For 14 crystals of two elements we calculated the mean nearest-neighbour distance, density and minimum direct gap with revPBE, using Quantum ESPRESSO. The results are collected in the table below.

| crystal | mean nearest-neighbour distance (Å) | density (g/cm³) | minimum direct gap (eV) |
|---|---|---|---|
| SiGe (P-6m2) | 2.4254 | 3.765 | 0.2 |
| SiGe3 (P-4m2) | 2.4596 | 4.398 | 0.4 |
| InP (wurtzite) | 2.5924 | 4.501 | 0.5 |
| RuSe2 (Pa-3) | 2.5043 | 7.882 | 0.6 |
| SnO2 (rutile) | 2.0968 | 6.532 | 0.6 |
| GaP (wurtzite) | 2.3952 | 3.938 | 1.3 |
| TiO2 (P4_2/mnm) | 1.9645 | 4.090 | 1.9 |
| SiC (wurtzite) | 1.8948 | 3.161 | 4.0 |
| AlN (wurtzite) | 1.9091 | 3.164 | 4.0 |
| ZrO2 (P4_2/nmc) | 2.0764 | 5.792 | 4.2 |
| HfO2 (P4_2/nmc) | 2.0749 | 10.083 | 4.9 |
| AlN (rock salt) | 2.0354 | 4.036 | 5.4 |
| SiO2 (P4_12_12) | 1.6267 | 2.108 | 5.7 |
| SiO2 (P2_13) | 1.6233 | 2.065 | 5.8 |

In most rows, a larger mean nearest-neighbour distance is paired with a smaller minimum direct gap. Treat this as a tendency, not a rule. When ZrO2 and TiO2 are compared, the tendency is reversed: ZrO2 has the larger mean nearest-neighbour distance, 2.0764 Å against 1.9645 Å, yet its minimum direct gap is larger, 4.2 eV against 1.9 eV. Compare SnO2 (mean nearest-neighbour distance 2.0968 Å) with ZrO2 (mean nearest-neighbour distance 2.0764 Å). The mean nearest-neighbour distance is nearly the same, yet the minimum direct gap is 0.6 eV in one case and 4.2 eV in the other.